This table collects calculated values of effective electron mass and band gap for 12 crystals that contain yttrium. The calculations used r2SCAN as implemented in the unnamed plane-wave code.

| crystal | structure | electron mass (mₑ) | band gap (eV) |
|---|---|---|---|
| YScAlN3 | Cc | 0.83 | 2.624 |
| Y2Zr2O7 | Fd-3m | 0.75 | 3.403 |
| La2Y2Al2O9 | P3m1 | 0.73 | 2.481 |
| Y2ScCuAg2O6 | C2 | 0.67 | 2.558 |
| LuYO3 | R-3c | 0.49 | 3.684 |
| YAlInN3 | P3m1 | 0.47 | 1.996 |
| YAlGa2N4 | R3m | 0.39 | 1.257 |
| YAlIn2O6 | R3 | 0.33 | 3.209 |
| YAlN2 | P3m1 | 0.32 | 2.398 |
| YSc7In4N12 | I4mm | 0.30 | 0.770 |
| YSc2N3 | P-3m1 | 0.22 | 0.356 |
| YGa9In2N12 | P1 | 0.16 | 1.712 |

The band gap ranges from 0.356 eV for YSc2N3 to 3.684 eV for LuYO3. Crystals with a larger band gap tend to have a larger effective electron mass as well. Compare LuYO3 with YScAlN3. The band gap is 3.684 eV for LuYO3 and 2.624 eV for YScAlN3. The effective electron mass, however, is 0.49 mₑ for LuYO3 and 0.83 mₑ for YScAlN3, so it is smaller for LuYO3. The tendency also fails for YAlIn2O6 and La2Y2Al2O9. The band gap is larger for YAlIn2O6 (3.209 eV) than for La2Y2Al2O9 (2.481 eV). The effective electron mass, by contrast, is smaller for YAlIn2O6 (0.33 mₑ) than for La2Y2Al2O9 (0.73 mₑ).